Table of defect formation energy and maximum gap near the Fermi level: point defects in crystals that contain silicon

Below are defect formation energy and maximum gap near the Fermi level of 12 point defects in crystals that contain silicon, all computed with PBE in GPAW.

| crystal | crystal structure | defect | defect formation energy (eV) | max. gap near the Fermi level (eV) |
|---|---|---|---|---|
| Si5Ge | P2/m | Si-on-Ge antisite, cell of 24 atoms | 0.04 | 0.593 |
| SiGe | Cm | Ge-on-Si antisite (site 4 of 5), cell of 30 atoms | 0.06 | 0.578 |
| Si2Sn | C2/m | Sn-on-Si antisite (next to 3 Si and 1 Sn), cell of 36 atoms | 0.32 | 0.295 |
| Si3Sn | R3 | Si-on-Sn antisite (site 3 of 3), cell of 24 atoms | 0.45 | 0.293 |
| Mg4SiSnO8 | F-43m | H interstitial, cell of 29 atoms | 2.15 | 2.751 |
| Si5GeN8 | Pm | Ge-on-Si antisite (site 5 of 5), cell of 28 atoms | 2.64 | 3.894 |
| Si3Ge5 | P-43m | Ge vacancy (next to 4 Ge), cell of 31 atoms | 2.73 | 0.202 |
| Si13Ge3 | R3m | Si vacancy (site 3 of 5), cell of 31 atoms | 2.84 | 0.321 |
| Si7Ge | R3m | Si vacancy (site 2 of 7), cell of 31 atoms | 2.88 | 0.263 |
| Si3N4 | P31c | N vacancy (site 2 of 4), cell of 27 atoms | 3.53 | 2.399 |
| Mg2TiSiO6 | Cm | O vacancy (next to 1 Si), cell of 29 atoms | 5.64 | 0.984 |
| Si3Ge3N8 | Pm | Ge vacancy (site 1 of 3), cell of 27 atoms | 8.46 | 2.189 |

Defect formation energy ranges from 0.04 eV for the Si-on-Ge antisite in Si5Ge to 8.46 eV for the Ge vacancy in Si3Ge3N8. In this table, defect formation energy and maximum gap near the Fermi level show no clear relation. For the 3 crystals that contain nitrogen, the mean defect formation energy comes to 4.88 eV. The remaining crystals give 1.90 eV. Neutral defects only. The energies assume atoms are exchanged with the pure elements.